VASP 6.6.1 was used to compute the volume per atom and formation energy of 7 crystals of four elements with PBE+U. The table collects the results.

| crystal | volume per atom (Å³) | formation energy (eV/atom) |
|---|---|---|
| Sr2Fe2Ni5F18 (P-1) | 12.6 | -2.79 |
| K2MnB4O9 (C2) | 13.5 | -2.52 |
| V2MnAg6F18 (P-1) | 15.8 | -2.18 |
| Al2Co2Sb2O9 (Pbam) | 11.9 | -2.15 |
| Ca2CoTe3O9 (P-1) | 16.2 | -2.05 |
| Li3Fe4CoO8 (P-1) | 9.5 | -1.81 |
| Gd2Al2Fe12Co3 (R-3m) | 13.6 | -0.11 |

At the top for formation energy stands Gd2Al2Fe12Co3, with -0.11 eV/atom. At the bottom stands Sr2Fe2Ni5F18, with -2.79 eV/atom. In this set, the formation energy does not track the volume per atom. The two seem unrelated. By volume per atom, K2MnB4O9 and Gd2Al2Fe12Co3 are almost twins, at 13.5 Å³ and 13.6 Å³. By formation energy they are not. It is -2.52 eV/atom for K2MnB4O9 and -0.11 eV/atom for Gd2Al2Fe12Co3. Split the table in two. The 4 crystals that contain cobalt average -1.53 eV/atom in formation energy, the rest -2.50 eV/atom.